Calculations with GLLB-SC in GPAW supply the effective electron mass and band gap of 9 crystals that contain hafnium, which the following table sets side by side. The structures come from an earlier relaxation with r2SCAN. One column, the mean atomic mass, stands apart: the formula determines it, not the calculations.

| crystal | electron mass (mₑ) | mean atomic mass (u) | band gap (eV) |
|---|---|---|---|
| ZrHfO4 (I4_1/a) | 1.16 | 55.6 | 7.42 |
| SrCaHf2O6 (I-42m) | 0.87 | 58.1 | 7.32 |
| BaSrHf2O6 (P4/mmm) | 0.56 | 67.8 | 6.71 |
| HfSnO4 (P4/nbm) | 0.43 | 60.2 | 5.46 |
| Hf2SiGeO8 (Cmm2) | 0.61 | 48.8 | 5.35 |
| HfSi4GeN8 (Pm) | 0.58 | 34.0 | 4.94 |
| Hf2SnPbO6 (Amm2) | 0.39 | 77.9 | 4.16 |
| Zr2Hf2SeS7 (Cm) | 0.37 | 70.2 | 1.37 |
| ZrHfSn2S8 (C2/m) | 0.27 | 63.6 | 1.29 |

The band gap ranges from 1.29 eV for ZrHfSn2S8 up to 7.42 eV for ZrHfO4. Where the band gap is larger, the effective electron mass tends to be larger too.

Compare BaSrHf2O6 with Hf2SiGeO8. The band gap is larger for BaSrHf2O6, 6.71 eV against 5.35 eV, and still the effective electron mass of BaSrHf2O6 is smaller: 0.56 mₑ against 0.61 mₑ. Compare HfSnO4 with HfSi4GeN8 and the rule fails again. The band gap is larger for HfSnO4, 5.46 eV rather than 4.94 eV. The effective electron mass, however, is smaller for HfSnO4: 0.43 mₑ, where HfSi4GeN8 has 0.58 mₑ. The mean band gap reaches 6.07 eV in the 6 crystals that contain oxygen and 2.53 eV in the remaining crystals.

Whether every one of these crystals can be made is a question such calculations leave open. Some exist only on paper.